The volume per atom and density of states near the Fermi level of crystals of two elements

For 20 crystals of two elements I calculated the volume per atom and density of states near the Fermi level with rSCAN, using VASP 6.6.1, and the following table sets out the results.

| crystal | structure | volume per atom (Å³) | DOS within 0.2 eV of the Fermi level (states/eV per atom) |
|---|---|---|---|
| Ni3Pt | Cu3Au type | 11.865 | 1.26 |
| LaPt5 | P6/mmm | 18.703 | 0.69 |
| YCd | CsCl type | 26.041 | 0.88 |
| YS | rock salt | 20.995 | 0.44 |
| Ge3Sn | Fm-3m | 20.734 | 0.57 |
| NiTe | NiAs type | 18.223 | 0.61 |
| CrB | Cmcm | 8.213 | 0.61 |
| Al2Au | antifluorite | 18.055 | 0.29 |
| MgTe2 | P6_3/mmc | 32.980 | 0.15 |
| HfRh3 | Cu3Au type | 14.943 | 0.79 |
| W2C | P-31m | 12.393 | 0.55 |
| ZnCu | CsCl type | 12.464 | 0.24 |
| HfPt | CsCl type | 18.099 | 0.74 |
| Nb3Ga | Pm-3n | 17.365 | 1.44 |
| FeSb | P6/mmm | 18.833 | 0.59 |
| ZrB2 | P6/mmm | 10.241 | 0.10 |
| ZnSe | NiAs type | 18.948 | 0.08 |
| HfSi | Cmmm | 17.499 | 0.43 |
| IrO2 | rutile | 10.714 | 0.49 |
| NiRu | P4/mmm | 12.043 | 1.23 |

If there is a connection between density of states near the Fermi level and volume per atom in these crystals, the table does not show it clearly. I find the largest volume per atom for MgTe2, at 32.980 Å³, and the smallest for CrB, at 8.213 Å³.